# Crystals that contain indium: formation energy and effective hole mass

Values of formation energy and effective hole mass for 12 crystals that contain indium are given below. They were computed with CP2K using PBE. Mean atomic mass is derived from the formula, not from the calculations. The data say nothing about whether the crystals can be prepared. Some of them are purely hypothetical.

| crystal | mean atomic mass (u) | formation energy (eV/atom) | hole mass (mₑ) |
|---|---|---|---|
| Al2GaInSb4 (I-42m) | 90.69 | -0.166 | 0.1 |
| Lu2GaInO6 (P-3m1) | 63.05 | -2.325 | 0.5 |
| ScAl2InO6 (R3) | 30.97 | -2.710 | 2.0 |
| ScAlIn4N6 (Cm) | 51.27 | -0.437 | 0.4 |
| InPO4 (Cmmm) | 34.96 | -1.398 | 1.6 |
| Sc2AlInO6 (Cm) | 32.77 | -2.768 | 2.1 |
| Al3Ga4InO12 (P-3m1) | 33.33 | -2.051 | 1.0 |
| Al3In3As2P4 (Cm) | 58.26 | -0.410 | 0.2 |
| In3B2N5 (R3m) | 43.61 | 0.254 | 0.2 |
| YScAlInN4 (Pmm2) | 41.46 | -0.986 | 0.6 |
| In2Ge2O7 (C2/m) | 44.26 | -1.524 | 1.2 |
| Sc5Ga2InN8 (P1) | 36.94 | -1.126 | 0.5 |

Of all entries, Sc2AlInO6 has the largest effective hole mass, at 2.1 mₑ, and Al2GaInSb4 the smallest, at 0.1 mₑ. Effective hole mass and formation energy tend to move in opposite directions across the table.

InPO4 and Lu2GaInO6 do not follow this tendency. The effective hole mass of InPO4 is larger (1.6 mₑ vs. 0.5 mₑ), yet its formation energy is higher than that of Lu2GaInO6 (-1.398 eV/atom vs. -2.325 eV/atom). Crystals that contain oxygen (6 entries) have a mean effective hole mass of 1.4 mₑ, the others one of 0.3 mₑ.